For 18 single layers, the electron affinity, ionisation energy and minimum direct gap given below were calculated with HSE06@PBE, using GPAW. These calculations used structures relaxed in advance with LDA.

| crystal | electron affinity (eV) | ionisation energy (eV) | minimum direct gap (eV) |
|---|---|---|---|
| GeS | 2.896 | 4.7 | 1.96 |
| SnS2 | 4.840 | 7.3 | 2.75 |
| Mo2SeS3 | 3.502 | 5.9 | 2.31 |
| BiSb3S6 | 4.836 | 6.1 | 1.48 |
| ZnCd3F8 | 4.196 | 10.4 | 6.24 |
| PbTe | 3.026 | 4.5 | 1.46 |
| ZnO | 3.287 | 6.0 | 4.71 |
| BiSb3Se6 | 4.620 | 5.6 | 1.29 |
| ZrSeS | 4.742 | 6.1 | 1.58 |
| CdMoTeO6 | 4.047 | 8.6 | 4.89 |
| BN | 0.979 | 6.6 | 6.17 |
| PbS | 2.500 | 4.6 | 2.10 |
| WS2 | 3.320 | 5.9 | 2.56 |
| SnBi2Te4 | 4.080 | 5.0 | 1.10 |
| SnSeS | 4.980 | 6.6 | 1.72 |
| BiSb3Te6 | 3.968 | 5.1 | 1.24 |
| MoS2 | 3.648 | 6.0 | 2.39 |
| PtS2 | 4.318 | 7.0 | 2.89 |

Of the crystals listed, ZnCd3F8 has the largest minimum direct gap (6.24 eV) and SnBi2Te4 the smallest (1.10 eV). The table shows a tendency for the ionisation energy to rise with the minimum direct gap. Although WS2 has a larger minimum direct gap than SnSeS (2.56 eV and 1.72 eV), its ionisation energy of 5.9 eV is lower than the 6.6 eV of SnSeS. Mo2SeS3 and BiSb3S6 also run counter to the tendency. Although Mo2SeS3 has the larger minimum direct gap, at 2.31 eV compared with 1.48 eV, its ionisation energy of 5.9 eV is lower than the 6.1 eV of BiSb3S6. ZnCd3F8 and BN differ little in minimum direct gap, 6.24 eV compared with 6.17 eV, but considerably in ionisation energy, 10.4 eV compared with 6.6 eV. The 4 crystals that contain bismuth have a mean minimum direct gap of 1.28 eV, the others a mean of 3.12 eV.